# Computed minimum direct gaps of crystals of the CsCl type

Below are the minimum direct gaps of 7 crystals of the CsCl type. These were computed, not measured. We used G0W0@PBEsol as run in VASP 6.6.1. The crystal structures had been relaxed with PBE before these calculations. The mean atomic mass was not a result of the calculations. It followed from the formula.

| crystal | mean atomic mass (u) | minimum direct gap (eV) |
|---|---|---|
| CsI | 130 | 5.7 |
| NaCl | 29 | 7.1 |
| NaBr | 51 | 5.8 |
| RbI | 106 | 5.5 |
| LiCl | 21 | 7.4 |
| NaI | 75 | 4.6 |
| NaF | 21 | 10.2 |

The minimum direct gap ranged from 4.6 eV for NaI to 10.2 eV for NaF. We saw a tendency in the table. Where the minimum direct gap was larger, the mean atomic mass was mostly lower. Compare CsI with NaI. The minimum direct gap of CsI was 5.7 eV, that of NaI was 4.6 eV. The mean atomic mass came to 130 u and 75 u. So the mean atomic mass of CsI was higher, against the tendency.